## Table of work function and maximum atomic spin moment for single layers

This table holds calculated work function and maximum atomic spin moment for 8 single layers. The method is PBEsol, and the program is PySCF.

```
crystal      work function (eV)  max. spin moment of an atom (μB)
VCrCl6                      5.9                              3.12
FeCl2                       5.4                              3.60
CoCl2                       6.1                              2.53
LaNdCl4                     4.1                              4.01
ReW2MoSe4S4                 3.7                              0.38
VCrBr6                      5.7                              3.24
LaNdBr4                     4.2                              4.08
ReW2MoSe8                   3.6                              0.44
```

The work function ranges from 3.6 eV for ReW2MoSe8 up to 6.1 eV for CoCl2. Between the maximum atomic spin moment and the work function there is no clear pattern here. If we group by whether the crystals contain chlorine, the 4 that do average 5.4 eV in work function, and the others 4.3 eV.